Calculated minimum direct gap, effective hole mass and volume per atom of crystals that contain sodium

Using PBEsol in VASP 6.6.1, we calculated the minimum direct gap, effective hole mass and volume per atom of 16 crystals that contain sodium, and the results are collected in the table below.

```
crystal               minimum direct gap (eV)  hole mass (mₑ)  volume per atom (Å³)
Na2SnPbI6 (P4/mmm)                      0.501             0.1                 46.77
CsNaCl2 (Cmcm)                          4.705             1.4                 29.93
Na2Se (antifluorite)                    2.007             0.7                 25.91
NaSi (C2/c)                             1.215             0.6                 23.01
Na6AsPSe4S4 (P1)                        0.981             0.8                 22.57
Na2PtS2 (Immm)                          1.470             1.1                 19.70
KNa2TlF6 (Fm-3m)                        3.737             1.8                 19.28
Na2CuP (Cmcm)                           0.740             0.6                 19.24
NaZnHCl2 (Pmmm)                         3.345             1.2                 16.81
Na3In2F5 (I4/mmm)                       1.867             1.6                 15.07
NaCuO (I4/mmm)                          1.419             3.4                 14.96
NaBrO3 (P2_13)                          4.445             3.6                 14.86
NaLaZr2O6 (Cm)                          3.635             1.5                 13.90
NaLaAu4O8 (I-4)                         1.632             3.8                 13.39
NaLiLa2Sn4O12 (Pm)                      2.324             2.6                 12.82
Na3LiAl4O8 (C2)                         3.806             2.5                 12.15
```

Where the volume per atom is larger, the effective hole mass is usually smaller. The comparison of CsNaCl2 with Na2CuP goes against the trend. With 29.93 Å³ to 19.24 Å³, CsNaCl2 has the larger volume per atom, but with 1.4 mₑ to 0.6 mₑ, its effective hole mass is the larger of the two. Of all the crystals here, Na2SnPbI6 has the largest volume per atom, at 46.77 Å³, and Na3LiAl4O8 the smallest volume per atom, at 12.15 Å³.